This data set lists the change in volume per atom and distance to the site's neighbours of 10 sodium-doped crystals, all calculated with PET-OMat-S in UPET 0.3.1.

```
crystal   crystal structure                                                             defect  change in volume (%)  mean distance to neighbours (Å)
CaGa2O4              spinel                                         Na-doped, cell of 28 atoms                  -0.5                            2.183
SrMgF4               Cmc2_1                                         Na-doped, cell of 24 atoms                   2.9                            2.246
CaO2                   C2/c                                         Na-doped, cell of 54 atoms                   0.3                            2.511
MoP                 WC type                                         Na-doped, cell of 36 atoms                   1.3                            2.551
CaO                  I4/mmm  Na-doped, +3% biaxial strain in the (001) plane, cell of 32 atoms                  -0.3                            2.554
Li2S           antifluorite                                         Na-doped, cell of 48 atoms                   1.9                            2.615
CaPbH4               Pmn2_1                                         Na-doped, cell of 24 atoms                   0.9                            2.615
Ir                      fcc                                         Na-doped, cell of 27 atoms                   0.4                            2.762
Mg3SbAs                Pmm2                                         Na-doped, cell of 30 atoms                   0.2                            3.073
Rb2Hf2O5             P4/mmm                                         Na-doped, cell of 36 atoms                  -0.8                            3.193
```

Na-doped Rb2Hf2O5 has the largest distance to the site's neighbours in this set, 3.193 Å, while Na-doped CaGa2O4 has the smallest, 2.183 Å. Knowing the distance to the site's neighbours of a crystal in this set does not tell you much about its change in volume per atom.

With a distance to the site's neighbours of 2.551 Å for Na-doped MoP and 2.554 Å for Na-doped CaO, the two are close in this respect. Their change in volume per atom, however, differs clearly, at 1.3 % against -0.3 %. Among the crystals, 4 contain calcium. Their mean distance to the site's neighbours is 2.466 Å, compared with 2.740 Å for the others.